# Table of elastic constant C33, bulk modulus and formation energy for crystals of space group P3m1

This table holds 18 crystals of space group P3m1. For each one it gives the elastic constant C33, bulk modulus and formation energy, as calculated with PBE in GPAW.

```
crystal     C33 (GPa)  bulk modulus (GPa)  formation energy (eV/atom)
SiC2              664              239.43                      0.2719
TaNbC             463              240.63                     -0.6135
Si2SnC3           430              173.89                      0.2341
VAlC2             190              164.68                      0.1530
Si5Sn             163               74.64                      0.1073
Al2BSb2As         151               63.58                      0.0373
Ge4SnC            146               62.47                      0.5193
Si3Ge2Sn          145               65.46                      0.1008
Al3As2P           145               72.83                     -0.5271
Al3SbAsP          130               63.28                     -0.3736
BaZn2TeC          111               50.80                     -0.0204
Mg2ZnCdS4          97               57.22                     -1.0750
ZnHgSe2            94               47.80                     -0.4470
LaYS3              64               61.42                     -2.0826
MgHg2Te2Se         60               36.03                     -0.4547
K2Sn2SbP           35               23.96                     -0.3334
Ge2SnTeSe2         35               33.42                     -0.2376
K2Pb2SbP           25               19.52                     -0.2886
```

The table shows a trend. When the elastic constant C33 is higher, the bulk modulus is mostly higher too. Among the departures from this tendency is Al2BSb2As. Its elastic constant C33 of 151 GPa exceeds the 145 GPa of Al3As2P, whereas its bulk modulus (63.58 GPa) is lower than the 72.83 GPa found for Al3As2P. Of the crystals here, 6 contain carbon. For them the mean elastic constant C33 is 334 GPa, against 95 GPa for the others. These calculations do not show whether all of these crystals can be made. Some of them exist only on paper.